Below are minimum direct gap and surface energy for 11 films with (100) faces. All values come from PBE calculations run in GPAW.

```
crystal	crystal structure	film	minimum direct gap (eV)	surface energy (J/m²)
CoSbS(100)	Pmn2_1	3.6 Å	0.283	0.68
Al3As2N(100)	I-4m2	9.4 Å	0.456	0.56
Ca2As(100)	I4/mmm	4.6 Å	0.542	0.41
NaAg4Br5(100)	C2/m	6.0 Å	1.210	0.16
In2SeS(100)	Pmn2_1	8.2 Å	1.306	0.41
GaAlAs2(100)	Pmn2_1	6.1 Å	1.316	0.60
SnCO4(100)	I-4	9.7 Å	2.190	-0.32
Al4N3F3(100)	C2	8.2 Å	2.443	0.86
Cs2SnCl6(100)	Fm-3m	15.2 Å	2.644	0.08
Na3HF2(100)	C2/m	15.1 Å	3.634	0.52
SiO2(100)	I4_1/amd	5.3 Å	4.135	1.14
```

No consistent trend connects the surface energies to the minimum direct gaps in this set. The 3 crystals that contain arsenic have a mean minimum direct gap of 0.771 eV, the others one of 2.231 eV.